Here we look at 11 crystals of space group I-4m2. The table shows their net spin moment per atom, density and mean nearest-neighbour distance. We calculated these values with PBE, using SIESTA 5.4.2.

```
crystal    net moment per atom (μB)  density (g/cm³)  mean nearest-neighbour distance (Å)
NbVO4                          0.31              4.6                               1.9912
TaVO4                          0.33              6.6                               1.9935
TiTaO4                         0.13              6.4                               2.0048
TiNbO4                         0.11              4.5                               2.0072
Mg2VBiN4                       0.11              6.4                               2.1735
MnS                            0.00              3.5                               2.3832
LaFePtGe2                      0.55              9.2                               2.6769
LaGa2FePt                      0.52              9.0                               2.6817
CaFeCoSb2                      0.45              6.3                               2.7056
MnTe                           0.00              4.8                               2.7330
LaFePtSn2                      0.56              9.0                               2.8296
```

Which crystal has the highest density? The answer is LaFePtGe2, with 9.2 g/cm³. The lowest density is found for MnS, with 3.5 g/cm³. There is a tendency in the table. Crystals with a larger net spin moment per atom generally show a higher density. It holds for most crystals, but not necessarily for all. Here is one exception. The net spin moment per atom of NbVO4 is 0.31 μB, and that of Mg2VBiN4 is 0.11 μB. So NbVO4 has the larger net spin moment per atom. But the density of NbVO4 is lower: 4.6 g/cm³, compared with 6.4 g/cm³ for Mg2VBiN4. Some crystals contain platinum. There are 3 of them. On average, their density is 9.1 g/cm³. For the others, the average is 5.4 g/cm³.